## Mean nearest-neighbour distance and formation energy of crystals that contain zinc

For 11 crystals that contain zinc, we calculated the mean nearest-neighbour distance and formation energy with PET-MAD-S 1.6+D3(BJ) in UPET, and the results are gathered in the table below.

```json
[
  {"crystal": "ZnHgBiI (P3m1)", "mean nearest-neighbour distance (Å)": 2.731, "formation energy (eV/atom)": -0.1628},
  {"crystal": "ZnSnPbSe4 (I-4)", "mean nearest-neighbour distance (Å)": 2.555, "formation energy (eV/atom)": -0.4814},
  {"crystal": "ZnAl2P2I2 (Fmm2)", "mean nearest-neighbour distance (Å)": 2.394, "formation energy (eV/atom)": -0.4986},
  {"crystal": "ZnSiPbSe4 (I-4)", "mean nearest-neighbour distance (Å)": 2.408, "formation energy (eV/atom)": -0.5145},
  {"crystal": "Zn2GeSe4 (I-42m)", "mean nearest-neighbour distance (Å)": 2.391, "formation energy (eV/atom)": -0.6160},
  {"crystal": "CaMgZn4As4 (P2/m)", "mean nearest-neighbour distance (Å)": 2.561, "formation energy (eV/atom)": -0.6249},
  {"crystal": "Zn3SeS2 (R3)", "mean nearest-neighbour distance (Å)": 2.342, "formation energy (eV/atom)": -0.9790},
  {"crystal": "Zn3SeS2 (P3m1)", "mean nearest-neighbour distance (Å)": 2.345, "formation energy (eV/atom)": -0.9808},
  {"crystal": "Zn3SeS2 (Imm2)", "mean nearest-neighbour distance (Å)": 2.341, "formation energy (eV/atom)": -0.9866},
  {"crystal": "MgZn3I8 (P-3m1)", "mean nearest-neighbour distance (Å)": 2.846, "formation energy (eV/atom)": -0.9878},
  {"crystal": "Mg5Zn3Te2Se6 (P1)", "mean nearest-neighbour distance (Å)": 2.512, "formation energy (eV/atom)": -1.1269}
]
```

If we compare the mean nearest-neighbour distance with the formation energy, no consistent pattern appears for these crystals. Among these crystals, MgZn3I8 has the largest mean nearest-neighbour distance, at 2.846 Å, and Zn3SeS2 (Imm2) the smallest mean nearest-neighbour distance, at 2.341 Å.